The table below gives the volume per atom, density and band gap of 12 crystals that contain sulfur, calculated with WC in SIESTA.

| crystal | volume per atom (Å³) | density (g/cm³) | band gap (eV) |
|---|---|---|---|
| CaCuSO (Cmcm) | 14.86 | 4.24 | 0.0 |
| Mg5ZnS6 (C2/m) | 17.47 | 3.00 | 1.9 |
| CuAsS2 (P3m1) | 18.11 | 4.64 | 0.5 |
| Cd2SeS (R-3m) | 21.13 | 6.60 | 0.0 |
| Cu2HgSnS4 (I-4) | 21.16 | 5.64 | 0.0 |
| Ga2S3 (Cc) | 21.24 | 3.68 | 1.7 |
| SrS2 (I4/mcm) | 23.32 | 3.60 | 1.1 |
| MgCdS2 (P3m1) | 23.72 | 3.51 | 2.0 |
| Mg3Cd3Se5S (P3m1) | 26.60 | 4.35 | 1.3 |
| WS3 (P6/mmm) | 27.22 | 4.27 | 0.0 |
| Ba4SeS7 (P1) | 29.04 | 4.06 | 1.0 |
| CdPbS2 (P3m1) | 29.09 | 5.48 | 1.0 |

Taking the 3 crystals that contain magnesium separately gives a mean band gap of 1.7 eV, while the remaining crystals average 0.6 eV. There is a general tendency for a larger band gap to be accompanied by a lower density. One departure from the tendency involves CdPbS2 and CaCuSO. Although CdPbS2 has the larger band gap of the two, at 1.0 eV against 0.0 eV, its density of 5.48 g/cm³ is higher than the 4.24 g/cm³ of CaCuSO. The comparison of Mg3Cd3Se5S with Ba4SeS7 gives a further exception. The band gap is 1.3 eV for Mg3Cd3Se5S and 1.0 eV for Ba4SeS7, so Mg3Cd3Se5S has the larger band gap, yet its density of 4.35 g/cm³ is higher than the value of 4.06 g/cm³ for Ba4SeS7.